## Net spin moments per atom of crystals that contain hafnium

The table lists the net spin moments per atom of 7 crystals that contain hafnium, calculated with BLYP in SIESTA. All structures used here had previously been relaxed with PBEsol. Mean atomic masses are given for reference. They follow from the chemical formulas and are not results of the calculations.

\begin{tabular}{lrr}
\hline
crystal & net moment per atom (μB) & mean atomic mass (u) \\
\hline
Hf3Ti2Ga3 (P6\_3/mcm) & 0.078 & 105.05 \\
ZrHfVSe6 (P3m1) & 0.207 & 88.28 \\
HfFe6Ge6 (P6/mmm) & 0.727 & 73.03 \\
HfTiW2O8 (P2/m) & 0.045 & 60.17 \\
ZrHfVS6 (P3m1) & 0.179 & 57.00 \\
ZrHfVO6 (P3m1) & 0.111 & 46.29 \\
HfV3O8 (Pmmm) & 0.250 & 38.28 \\
\hline
\end{tabular}

No consistent pattern links the net spin moment per atom to the mean atomic mass in these data. A steady rise in net spin moment per atom is seen in ZrHfVO6 0.111 μB, ZrHfVS6 0.179 μB, ZrHfVSe6 0.207 μB, where one element moves down its group and the rest stays unchanged. Among these crystals, the net spin moment per atom is largest for HfFe6Ge6 and smallest for HfTiW2O8, at 0.727 μB and 0.045 μB respectively.